**Crystals that contain silicon and their mean nearest-neighbour distance and density**

Calculations with LDA in SIESTA 5.4.2 provide the mean nearest-neighbour distance and density of 9 crystals that contain silicon, which are given in the table below. Whether all of these crystals can actually be made is not shown by calculations of this kind, and some of them exist only on paper.

| crystal | mean nearest-neighbour distance (Å) | density (g/cm³) |
|---|---|---|
| Zr2TiTa5Si4 (Cmm2) | 2.5994 | 10.771 |
| NiPd2IrSi4 (Pm) | 2.3558 | 8.813 |
| Ti3Co3Si2Ge (P-6) | 2.3792 | 6.610 |
| Co3PtSi8 (Pmmm) | 2.3025 | 6.307 |
| Ti2SiGe (Pmmm) | 2.5979 | 5.601 |
| SrCu2Si2 (I4/mmm) | 2.5414 | 5.477 |
| Zr2Si3GeC4 (R3m) | 1.9979 | 4.779 |
| Si4Ge3C (P-43m) | 2.1363 | 3.996 |
| K8Si3SnO12 (Pm) | 2.0316 | 3.477 |

Zr2TiTa5Si4 shows the highest density in the table (10.771 g/cm³), while the lowest belongs to K8Si3SnO12 (3.477 g/cm³). A tendency can be seen in the table: a higher density mostly comes with a larger mean nearest-neighbour distance.

Not every pair follows this pattern. For NiPd2IrSi4 the density is 8.813 g/cm³ and for Ti2SiGe it is 5.601 g/cm³, so NiPd2IrSi4 has the higher density, yet the mean nearest-neighbour distance of NiPd2IrSi4, 2.3558 Å, is smaller than the 2.5979 Å of Ti2SiGe. The 3 crystals that contain titanium have a mean density of 7.661 g/cm³, while the others have one of 5.475 g/cm³.